### Results for crystals that contain tin: density and mean nearest-neighbour distance

This table gives the density and mean nearest-neighbour distance of 14 crystals that contain tin as calculated with MACE-MPA-0 in MACE 0.3.16. Mean atomic masses were worked out from the formulas and do not depend on the method of calculation.

| crystal | density (g/cm³) | mean atomic mass (u) | mean nearest-neighbour distance (Å) |
|---|---|---|---|
| TiGeSn2O8 (R3m) | 2.54 | 40.49 | 1.8054 |
| HfSn3O8 (C222) | 6.50 | 55.22 | 2.0674 |
| KYSn2O6 (Amm2) | 5.60 | 46.14 | 2.1572 |
| KGdSn2O6 (P4/mmm) | 6.50 | 52.98 | 2.1948 |
| Si5Sn (P2/m) | 3.17 | 43.19 | 2.4108 |
| Mn3Sn (P6_3/mmc) | 8.46 | 70.88 | 2.4762 |
| Si5Sn3 (P-43m) | 4.01 | 62.07 | 2.4880 |
| Si9Sn5 (Imm2) | 4.01 | 60.45 | 2.4986 |
| Pd3Pt2Ge2Sn3 (P3m1) | 9.67 | 121.08 | 2.6421 |
| NiCu3Au2Sn2 (Pm) | 11.51 | 110.09 | 2.6877 |
| Mg4SnPbP4 (I-42m) | 4.17 | 54.70 | 2.7166 |
| GeSn3 (P-4m2) | 5.51 | 107.19 | 2.7333 |
| Pd3Sn (Pmmn) | 11.04 | 109.49 | 2.8113 |
| CdSn2Pb3Te6 (Amm2) | 7.16 | 144.75 | 3.1351 |

In most pairs of crystals, the one with the higher mean atomic mass also has the larger mean nearest-neighbour distance. Mn3Sn and Mg4SnPbP4 go against this tendency: Mn3Sn has the higher mean atomic mass (70.88 u against 54.70 u), yet its mean nearest-neighbour distance is smaller, 2.4762 Å against 2.7166 Å. The largest mean nearest-neighbour distance in this set belongs to CdSn2Pb3Te6 (3.1351 Å) and the smallest to TiGeSn2O8 (1.8054 Å).